## Calculated shear modulus, maximum zone-centre phonon frequency without LO shift and formation energy of crystals that contain sulfur

The table lists the shear modulus, maximum zone-centre phonon frequency without LO shift and formation energy of 10 crystals that contain sulfur, which we calculate with PET-OMat-S+D3(BJ) in UPET.

```
crystal      structure  shear modulus (GPa)  max. phonon at Γ, no LO shift (cm⁻¹)  formation energy (eV/atom)
Lu2ZnS4         spinel                30.77                                 358.9                     -1.8037
VReMo2S8          Imm2                37.92                                 464.0                     -0.9521
LiBS2            I-42d                37.17                                 697.3                     -0.9421
Mg3Cd3Te4S2         Pm                12.84                                 359.8                     -0.7048
Mg3Zn3Te5S        P3m1                16.13                                 373.9                     -0.6811
GaInSeS             Cm                16.13                                 301.3                     -0.5508
Cd4TeSeS2           Cm                13.50                                 266.7                     -0.5436
Sn3SeS5           P3m1                18.77                                 350.2                     -0.5117
Cd4Te2SeS        P-42m                12.69                                 243.2                     -0.4633
In6Te4Se3S2         Cm                12.97                                 329.9                     -0.4125
```

Of all entries, In6Te4Se3S2 shows the highest formation energy (-0.4125 eV/atom) and Lu2ZnS4 the lowest formation energy (-1.8037 eV/atom). Crystals with a higher maximum zone-centre phonon frequency without LO shift mostly have a lower formation energy. LiBS2 and Lu2ZnS4 go against this tendency: LiBS2 has the higher maximum zone-centre phonon frequency without LO shift (697.3 cm⁻¹ against 358.9 cm⁻¹), yet its formation energy is higher, -0.9421 eV/atom against -1.8037 eV/atom. A second exception involves Sn3SeS5 and GaInSeS: Sn3SeS5 has the higher maximum zone-centre phonon frequency without LO shift (350.2 cm⁻¹ against 301.3 cm⁻¹), yet its formation energy is higher than that of GaInSeS (-0.5117 eV/atom against -0.5508 eV/atom). The maximum zone-centre phonon frequency without LO shift of Lu2ZnS4 is 358.9 cm⁻¹ and that of Mg3Cd3Te4S2 is 359.8 cm⁻¹, almost the same, yet the formation energy differs clearly, -1.8037 eV/atom against -0.7048 eV/atom. The mean formation energy comes to -0.4964 eV/atom for the 5 crystals that contain selenium and to -1.0168 eV/atom for the others.